The table lists outward shift of the neighbours and maximum shift of a host atom for 12 point defects in crystals that contain zinc. All values were calculated with SevenNet-l3i5 in SevenNet.

```
crystal     crystal structure                                               defect  mean outward shift of neighbours (Å)  max. shift of a host atom (Å)
Zn3Cd3TeS5               P3m1            S vacancy (site 5 of 5), cell of 35 atoms                                -0.325                           0.55
MgZn2O3                    Cm            O vacancy (site 4 of 6), cell of 35 atoms                                -0.225                           0.25
ZnSnP2                  P-4m2                   P-on-Zn antisite, cell of 32 atoms                                -0.187                           0.21
MgZn2Cd3O6               P3m1    Zn-on-Cd antisite (site 3 of 3), cell of 48 atoms                                -0.182                           0.26
MgZn5O6                    Cm            O vacancy (site 5 of 6), cell of 35 atoms                                -0.162                           0.26
Mg2Zn3SeS4                R3m  Mg vacancy (next to 3 S and 1 Se), cell of 29 atoms                                -0.156                           0.18
MgZnO2                   P3m1  O vacancy (next to 3 Mg and 1 Zn), cell of 35 atoms                                -0.067                           0.28
ZnS                    P6_3mc           Zn vacancy (site 3 of 3), cell of 35 atoms                                -0.060                           0.09
MgZnCd2O4                P3m1  O vacancy (next to 1 Cd and 3 Mg), cell of 31 atoms                                -0.024                           0.46
BaZnAsF                P4/nmm                         Zn vacancy, cell of 31 atoms                                 0.023                           0.18
Zn5TeSeS3                 R3m     Te-on-S antisite (site 2 of 3), cell of 30 atoms                                 0.216                           0.23
ZnSnSbAs                  R3m                         As vacancy, cell of 27 atoms                                 0.232                           0.69
```

Of all the crystals here, the As vacancy in ZnSnSbAs has the largest maximum shift of a host atom. Its value is 0.69 Å. The smallest maximum shift of a host atom is that of the Zn vacancy in ZnS, 0.09 Å. In this table, maximum shift of a host atom and outward shift of the neighbours show no clear relation. Split the table in two. The 3 crystals that contain cadmium average 0.42 Å in maximum shift of a host atom, the others 0.26 Å.